## Results for crystals that contain titanium: maximum zone-centre phonon frequency without LO shift, bulk modulus and shear modulus

For 12 crystals that contain titanium, the table shows the maximum zone-centre phonon frequency without LO shift, bulk modulus and shear modulus. These were obtained from SevenNet-0 calculations in SevenNet.

| crystal | max. phonon at Γ, no LO shift (cm⁻¹) | bulk modulus (GPa) | shear modulus (GPa) |
|---|---|---|---|
| TiMo2SnSe8 (C2/m) | 235.97 | 36 | 12.56 |
| TiAlCoRu (F-43m) | 272.73 | 209 | 60.81 |
| TiAlCu (half-Heusler) | 273.90 | 107 | 31.75 |
| TiAl2Ir (I-4m2) | 292.75 | 171 | 14.72 |
| Ti2Mo2CN (Imm2) | 569.86 | 207 | 97.35 |
| HfTiCN (P4/mmm) | 601.95 | 271 | 144.87 |
| HfTi2TaO8 (C2/m) | 647.33 | 203 | 81.43 |
| Mg4HfTiO8 (P222_1) | 683.44 | 139 | 63.91 |
| Mg2TiSiO6 (R3) | 715.35 | 168 | 83.36 |
| Ti2N2O (Cmc2_1) | 726.39 | 43 | 24.03 |
| Ti3TaO8 (C222) | 730.03 | 157 | 39.80 |
| Ti3VO8 (C2/m) | 735.00 | 199 | 40.84 |

Crystals with a higher shear modulus mostly have a higher bulk modulus as well. There are exceptions. Mg4HfTiO8 and TiAl2Ir go against this tendency. The shear modulus of Mg4HfTiO8 is higher, 63.91 GPa against 14.72 GPa. Yet its bulk modulus is lower, 139 GPa against 171 GPa. At the top of the range in bulk modulus stands HfTiCN, with 271 GPa. At the bottom stands TiMo2SnSe8, with 36 GPa. Among the crystals, 3 contain hafnium. Their mean bulk modulus is 204 GPa, against 144 GPa for the rest.